### Computed minimum direct gaps of selected crystals of space group P3m1

For 13 crystals of space group P3m1, the minimum direct gaps were calculated with HSE03 using VASP 6.6.1. The results are given in the table. Prior to these calculations, the crystal structures were relaxed with rev-vdW-DF2. Mean atomic masses were computed from the formula of each crystal and are not results of the calculations.

| crystal | minimum direct gap (eV) | mean atomic mass (u) |
|---|---|---|
| TiSn3SeS7 | 0.7 | 58.9 |
| GaGe2BiS5 | 0.8 | 64.9 |
| Zr4Se5S3 | 1.5 | 71.3 |
| TiSn3Se5S3 | 0.9 | 74.6 |
| Ge3TeSeS | 0.7 | 76.1 |
| GeSn3Se5S3 | 0.9 | 76.6 |
| Mo2TeSeS2 | 1.5 | 77.1 |
| ZrSn3Se5S3 | 1.4 | 78.2 |
| HfSn3Se5S3 | 1.4 | 85.5 |
| WMo3Se7S | 1.2 | 88.0 |
| Pt2SnSe3S3 | 1.3 | 93.6 |
| ScGe2SbTe5 | 0.6 | 105.6 |
| GaInTe2 | 0.6 | 109.9 |

Within this table, the mean atomic mass cannot be inferred from the minimum direct gap. The two show no clear trend. Grouping the table by whether the crystals contain selenium gives a mean minimum direct gap of 1.1 eV for those 10 crystals and 0.7 eV for the others.